**Values of density, formation energy, volume per atom and band gap in crystals of space group R-3m that contain chlorine**

For 8 crystals of space group R-3m that contain chlorine, the density, formation energy, volume per atom and band gap were calculated with PBEsol in GPAW and are given below.

\begin{tabular}{lrrrr}
\hline
crystal & density (g/cm³) & formation energy (eV/atom) & volume per atom (Å³) & band gap (eV) \\
\hline
Na2HCl & 1.89 & -0.9987 & 18.151 & 3.9 \\
Li2HCl & 1.63 & -1.0717 & 12.848 & 3.9 \\
NaClF2 & 2.56 & -1.5235 & 15.655 & 2.8 \\
KClF2 & 2.70 & -1.6983 & 17.325 & 3.3 \\
Cs4HfPbCl12 & 4.01 & -1.7678 & 30.909 & 1.7 \\
Cs4HfGeCl12 & 3.72 & -1.8108 & 29.969 & 2.5 \\
K4ScTaCl12 & 2.70 & -1.8811 & 27.634 & 1.6 \\
BaZnCl2F2 & 3.75 & -2.0590 & 22.982 & 3.2 \\
\hline
\end{tabular}

Crystals with a larger band gap tend to have a smaller volume per atom. Na2HCl and NaClF2 do not follow this: Na2HCl has the larger band gap (3.9 eV against 2.8 eV), but its volume per atom is larger (18.151 Å³ against 15.655 Å³).